Using VASP 6.6.1 at the PBE+U level, we obtained the volume per atom and formation energy of 6 crystals that contain iron, as listed below. Mean atomic masses were taken from the formulas and are not results of the calculations.

<table>
<tr><th>crystal</th><th>mean atomic mass (u)</th><th>volume per atom (Å³)</th><th>formation energy (eV/atom)</th></tr>
<tr><td>NaGd4FeO8 (Cmmm)</td><td>60</td><td>13.2</td><td>−2.99</td></tr>
<tr><td>Li3Fe2F7 (C2/c)</td><td>22</td><td>11.4</td><td>−2.86</td></tr>
<tr><td>NaTaFeO4 (P4_322)</td><td>46</td><td>12.7</td><td>−2.58</td></tr>
<tr><td>MnFeSiO4 (P2_12_12_1)</td><td>29</td><td>11.7</td><td>−2.44</td></tr>
<tr><td>V2CrFe3O8 (R-3m)</td><td>32</td><td>11.3</td><td>−2.00</td></tr>
<tr><td>Cs2Fe2Sb2O7 (P-3m1)</td><td>56</td><td>22.1</td><td>−1.84</td></tr>
</table>

No clear relation between formation energy and mean atomic mass is apparent in this table. At −1.84 eV/atom, the formation energy of Cs2Fe2Sb2O7 is the highest in the table. That of NaGd4FeO8, −2.99 eV/atom, is the lowest.